# The mean nearest-neighbour distance, density and effective electron mass of crystals of three elements

In this example, VASP and PBE+D3(BJ) were used to calculate the mean nearest-neighbour distance, density and effective electron mass for 14 crystals of three elements, and the results are collected in the table below. Keep in mind that the mean atomic mass needs no calculation of this kind, since the formula already fixes it.

| crystal | mean nearest-neighbour distance (Å) | mean atomic mass (u) | density (g/cm³) | electron mass (mₑ) |
|---|---|---|---|---|
| Hf3SnS8 (P-3m1) | 2.5464 | 76 | 5.78 | 0.509 |
| MnBi2Te4 (R-3m) | 2.9739 | 140 | 7.65 | 0.771 |
| Sn5SeS9 (Cm) | 2.5859 | 64 | 4.66 | 0.369 |
| MgHgI4 (P2_1/m) | 2.7711 | 122 | 5.10 | 0.310 |
| Zn2TeSe (P3m1) | 2.5016 | 84 | 5.50 | 0.093 |
| SnPb3I8 (P2/m) | 3.2186 | 146 | 5.81 | 0.337 |
| AlCuBr4 (Cmmm) | 2.5150 | 68 | 4.63 | 0.298 |
| PtSnS4 (P3m1) | 2.4820 | 74 | 5.97 | 0.547 |
| InClO (Pmmn) | 2.2845 | 55 | 4.64 | 0.326 |
| HfSeS (P3m1) | 2.5788 | 97 | 7.01 | 0.497 |
| CuTe2Cl (P2_1/c) | 2.4365 | 89 | 5.64 | 0.589 |
| AuBiCl4 (C2/m) | 2.6951 | 91 | 5.27 | 0.718 |
| W3MoO8 (P-6m2) | 2.0474 | 65 | 9.29 | 0.647 |
| AgSbO2 (P4mm) | 2.1737 | 65 | 7.40 | 0.593 |

The largest mean nearest-neighbour distance belongs to SnPb3I8, at 3.2186 Å. At the other end sits W3MoO8, whose mean nearest-neighbour distance of 2.0474 Å is the smallest in the table. Next, compare mean nearest-neighbour distance and mean atomic mass. In this table, a larger mean nearest-neighbour distance usually goes along with a higher mean atomic mass. Not every pair follows it. Compare Sn5SeS9 and CuTe2Cl: the mean nearest-neighbour distance of Sn5SeS9 is 2.5859 Å, that of CuTe2Cl is 2.4365 Å, but for the mean atomic mass we find 64 u for Sn5SeS9 and 89 u for CuTe2Cl, so the mean atomic mass of Sn5SeS9 is lower.